Below you'll find the density and formation energy of 13 crystals that contain tin. Everything was calculated in VASP at the r2SCAN level.

| crystal | density (g/cm³) | formation energy (eV/atom) |
|---|---|---|
| SiSn (C222) | 5.643 | 0.4287 |
| Si3Ge4Sn3C2 (Pmm2) | 5.212 | 0.4090 |
| Si8Ge2SnC (C2) | 3.551 | 0.1893 |
| Cu3Au3Sn2 (Amm2) | 12.414 | 0.0273 |
| Au3Sn (Cu3Au type) | 15.487 | 0.0226 |
| SiGeSn2Se8 (Pmmm) | 5.294 | -0.0751 |
| Ag2SnBiAsS6 (P312) | 5.565 | -0.2152 |
| TiSn3Te8 (R-3m) | 6.025 | -0.2757 |
| Ti3Sn (P6_3/mmc) | 6.099 | -0.3279 |
| Sn4Se3S (P4/mmm) | 5.831 | -0.3995 |
| Cd2SnPb2S5 (R3m) | 6.469 | -0.6195 |
| Ca2SnPI3 (P4/mmm) | 4.232 | -1.2227 |
| TiSiSnO6 (P1) | 3.669 | -2.5964 |

There's no obvious trend connecting formation energy with density in these data.